We have now completed PBE calculations in VASP for 17 point defects in crystals that contain gallium, and the table below gives the resulting outward shift of the neighbours, maximum shift of a host atom and maximum gap near the Fermi level for each of them.

```
crystal     crystal structure                                                                               defect  mean outward shift of neighbours (Å)  max. shift of a host atom (Å)  max. gap near the Fermi level (eV)
AlGa3InSb5               Imm2                                           Sb vacancy (site 3 of 5), cell of 29 atoms                                   0.0                          0.902                                 0.2
Mg2Al3GaO8               C2/m                            O vacancy (next to 2 Al, 1 Ga and 1 Mg), cell of 27 atoms                                   0.0                          0.618                                 2.6
ZnGa4HgS8                  C2                                            S vacancy (site 1 of 4), cell of 27 atoms                                  -0.1                          0.552                                 1.8
Al3GaAs3P                 R3m                                           As vacancy (site 2 of 3), cell of 31 atoms                                  -0.2                          0.363                                 0.4
Ga3InN4                    Pm                                           Ga vacancy (site 3 of 3), cell of 31 atoms                                   0.3                          0.308                                 0.7
GaAlN2                   P3m1                                                         Al vacancy, cell of 35 atoms                                   0.2                          0.256                                 1.9
Al2GaInN4                  Pm                                                  Al-on-In antisite, cell of 32 atoms                                  -0.2                          0.206                                 1.7
GaN               zinc blende                                                         Ga vacancy, cell of 31 atoms                                   0.2                          0.201                                 1.0
GaIn3P4                 P-4m2  P vacancy (next to 4 In), +1.6% biaxial strain in the (001) plane, cell of 31 atoms                                  -0.2                          0.201                                 0.6
AlGa5N6                    Cm                                           Ga vacancy (site 1 of 5), cell of 23 atoms                                   0.2                          0.198                                 1.0
AlGaIn2O6               P-6m2                                                  Al-on-In antisite, cell of 30 atoms                                  -0.2                          0.197                                 1.5
Al2GaP3                  P3m1                           Ga-on-P antisite (next to 1 Al and 3 Ga), cell of 24 atoms                                   0.1                          0.191                                 0.2
AlGa3In2P6                 Cm                                           In vacancy (site 2 of 2), cell of 23 atoms                                  -0.1                          0.157                                 0.9
GaInCu2S4                 I-4                                                  Ga-on-In antisite, cell of 32 atoms                                  -0.1                          0.151                                 0.3
GaAlP2                    R3m                                                   P-on-Al antisite, cell of 28 atoms                                   0.0                          0.089                                 1.0
MgZnGa4O8               F-43m                                                  Zn-on-Ga antisite, cell of 28 atoms                                   0.1                          0.061                                 2.1
AlGaCu2O4               P-3m1                                                  Cu-on-Ga antisite, cell of 32 atoms                                   0.0                          0.032                                 0.8
```

Within this set, the maximum gap near the Fermi level does not follow the maximum shift of a host atom in any recognisable way. The largest maximum shift of a host atom in the table belongs to the Sb vacancy in AlGa3InSb5 (0.902 Å), and the smallest to the Cu-on-Ga antisite in AlGaCu2O4 (0.032 Å).